# Table: Fermi velocity and density of states near the Fermi level for crystals of two elements

This table holds the Fermi velocity and density of states near the Fermi level for 17 crystals of two elements. None of it is measured: the numbers were computed with MS2, using GPAW. Before these calculations, all structures had been relaxed with PBEsol.

```
crystal             mean Fermi velocity (×10⁵ m/s)  DOS within 0.2 eV of the Fermi level (states/eV per atom)
CoSi (CsCl type)                             6.921                                                       0.17
Si3C (R3m)                                   7.902                                                       0.20
CoGe (CsCl type)                             8.057                                                       0.25
ScB2 (P6/mmm)                                6.128                                                       0.29
LiZn (CsCl type)                            10.671                                                       0.30
ZrN (rock salt)                             10.491                                                       0.32
Ti2O (CdI2 type)                             4.085                                                       0.34
Si2Sn (I4/mmm)                              12.735                                                       0.45
CuO (P4_2/mmc)                               3.190                                                       0.52
TaCo3 (Cu3Au type)                           3.210                                                       0.56
Co3Pd (P-6m2)                                4.423                                                       0.60
Co2W (P-3m1)                                 4.595                                                       0.67
MoN (NiAs type)                              3.449                                                       0.88
GaFe3 (Fm-3m)                                2.800                                                       0.95
Ti2N (CdI2 type)                             2.263                                                       0.96
Fe3Pt (Cu3Au type)                           3.275                                                       1.01
AlFe (CsCl type)                             3.268                                                       1.04
```

Crystals with a higher Fermi velocity tend to have a lower density of states near the Fermi level, though this is a tendency and not a strict rule. For Si2Sn and CoSi the rule breaks down. The Fermi velocity is 12.735 ×10⁵ m/s for Si2Sn and 6.921 ×10⁵ m/s for CoSi, while the density of states near the Fermi level is 0.45 states/eV per atom for Si2Sn and 0.17 states/eV per atom for CoSi, so the density of states near the Fermi level of Si2Sn is higher. MoN and CuO likewise do not follow the tendency. Although MoN has the higher Fermi velocity of the two (3.449 ×10⁵ m/s versus 3.190 ×10⁵ m/s), MoN has a higher density of states near the Fermi level, with 0.88 states/eV per atom versus 0.52 states/eV per atom for CuO.